### Distance to the site's neighbours and density of states near the Fermi level for a set of point defects in crystals that contain ruthenium

We calculated the distance to the site's neighbours and density of states near the Fermi level of 6 point defects in crystals that contain ruthenium with optB88-vdW, using CP2K, and collected the results in the table below.

<table>
<tr><th>crystal</th><th>crystal structure</th><th>defect</th><th>mean distance to neighbours (Å)</th><th>DOS within 0.4 eV of the Fermi level (states/eV per atom)</th></tr>
<tr><td>TiAlRu2</td><td>P4/mmm</td><td>25% Ag</td><td>2.7211</td><td>0.39</td></tr>
<tr><td>TiRu5W4</td><td>P4/mmm</td><td>12.5% Ta</td><td>2.8187</td><td>0.92</td></tr>
<tr><td>RhRu5</td><td>Pmm2</td><td>5% Pt</td><td>2.7196</td><td>0.96</td></tr>
<tr><td>AlRu</td><td>CsCl type</td><td>Au-doped, cell of 32 atoms</td><td>2.6471</td><td>0.82</td></tr>
<tr><td>Sr2RuO4</td><td>I4/mmm</td><td>Bi-doped, cell of 35 atoms</td><td>2.2259</td><td>0.46</td></tr>
<tr><td>RuO2</td><td>rutile</td><td>25% N</td><td>1.9398</td><td>0.85</td></tr>
</table>

Comparing the density of states near the Fermi level with the distance to the site's neighbours across the table shows no clear pattern.